Table of distance to the site's neighbours and change in volume per atom for point defects in crystals that contain tellurium

The distance to the site's neighbours and change in volume per atom in this table belong to 14 point defects in crystals that contain tellurium and result from calculations with PBEsol in VASP.

\begin{tabular}{lrrrr}
\hline
crystal & crystal structure & defect & mean distance to neighbours (Å) & change in volume (\%) \\
\hline
Sn4PbTe4Se & I4/mmm & 12.5\% Sb & 3.099 & -0.840 \\
KLiTe & P4/nmm & Cd-doped, +1.5\% biaxial strain in the (001) plane, cell of 24 atoms & 3.005 & 1.909 \\
GeTe & R3m & Bi-doped, +1\% biaxial strain in the (0001) plane, cell of 32 atoms & 2.954 & -0.760 \\
GaIn2Te2Se & P3m1 & Cd-doped, cell of 24 atoms & 2.932 & 0.522 \\
Mg2ZnCdTe4 & Cm & 25\% In & 2.931 & 2.002 \\
Sn2TeSe & R-3m & 14.3\% As & 2.894 & -0.305 \\
Mg3Cd3Te5Se & P3m1 & Ga-doped, cell of 36 atoms & 2.758 & 0.039 \\
CaMg5Te6 & Cm & 20\% Ga & 2.736 & -3.679 \\
Cd3HgTe4 & P-43m & Se-doped, cell of 32 atoms & 2.675 & -1.086 \\
GaInTe2 & I4/mcm & Zn-doped, cell of 32 atoms & 2.673 & -1.747 \\
Zn3HgTe4 & P3m1 & 16.7\% Al & 2.665 & 2.030 \\
Zn6Te5Se & P3m1 & 20\% Sb & 2.635 & -0.649 \\
Zn2TeSe & P-4m2 & 12.5\% Sb & 2.553 & -0.174 \\
ZnCu2SiTe4 & I-42m & As-doped, cell of 32 atoms & 2.367 & -1.537 \\
\hline
\end{tabular}

Of all entries, Zn3HgTe4 with 16.7% Al shows the largest change in volume per atom (2.030 %) and CaMg5Te6 with 20% Ga the smallest (-3.679 %). If you sort by distance to the site's neighbours, the changes in volume per atom come out with no clear pattern. Bi-doped GeTe and Mg2ZnCdTe4 with 25% In have nearly the same distance to the site's neighbours (2.954 Å and 2.931 Å) but clearly different changes in volume per atom: -0.760 % and 2.002 %.